For 14 magnesium-doped crystals, maximum gap near the Fermi level and change in volume per atom as calculated with r2SCAN using VASP.

```
crystal    crystal structure                      defect  max. gap near the Fermi level (eV)  change in volume (%)
GaSb                wurtzite  Mg-doped, cell of 36 atoms                               0.318                  0.77
Al4BAs5                  R3m  Mg-doped, cell of 30 atoms                               0.426                  0.83
Si11Ge                  Pmm2  Mg-doped, cell of 24 atoms                               0.451                  2.14
YSc4N5                  C2/m  Mg-doped, cell of 30 atoms                               0.640                 -0.27
LiTaS2              P6_3/mmc  Mg-doped, cell of 32 atoms                               0.661                  0.53
Al2In3As5               Imm2  Mg-doped, cell of 30 atoms                               0.903                 -0.53
Al2SbAs                P-4m2  Mg-doped, cell of 32 atoms                               0.951                  0.77
Al2GaAs3                P3m1  Mg-doped, cell of 24 atoms                               1.590                  1.29
Al7GaAs8               P-4m2  Mg-doped, cell of 32 atoms                               1.769                  0.94
TlCl               rock salt  Mg-doped, cell of 32 atoms                               2.669                 -2.46
CaH2CClO3               C2/m  Mg-doped, cell of 32 atoms                               3.810                 -3.32
LiTaO3                   R3c  Mg-doped, cell of 40 atoms                               4.113                  1.08
NaCNO                    R3m  Mg-doped, cell of 32 atoms                               4.505                 -1.97
NaHF2                   R-3m  Mg-doped, cell of 32 atoms                               7.503                  1.25
```

Maximum gap near the Fermi level is largest for Mg-doped NaHF2 (7.503 eV) and smallest for Mg-doped GaSb (0.318 eV). Between maximum gap near the Fermi level and change in volume per atom there is no clear trend in these data. The 3 crystals that contain oxygen have a mean maximum gap near the Fermi level of 4.143 eV, the others 1.626 eV.